We report ionisation energy, minimum direct gap and electron affinity of 12 single layers, all computed with PBE+D3 using CP2K.

```
crystal	ionisation energy (eV)	minimum direct gap (eV)	electron affinity (eV)
AlClO	7.848	6.2	2.0
CdBr2	7.388	3.3	4.1
ZnSnBr6	7.224	1.8	5.4
In2Se3	6.158	0.7	5.7
Bi2Se2S	6.151	1.3	5.2
BiSbS3	6.062	1.0	5.3
InSe	5.957	1.6	4.5
AlHO2	5.771	4.6	1.1
BaSnF4	5.592	4.5	1.3
GaInTe2	5.361	1.5	4.0
GaN	5.282	2.5	3.1
Bi2S2O	5.178	1.0	4.2
```

The electron affinity ranges from 1.1 eV for AlHO2 to 5.7 eV for In2Se3. Minimum direct gap and electron affinity tend to move in opposite directions across the table. ZnSnBr6 and Bi2S2O run against this trend. The minimum direct gap of ZnSnBr6 is larger (1.8 eV against 1.0 eV), but its electron affinity is larger (5.4 eV against 4.2 eV). Averaged over the 3 crystals that contain oxygen, the electron affinity is 2.4 eV. The remaining crystals average 4.3 eV.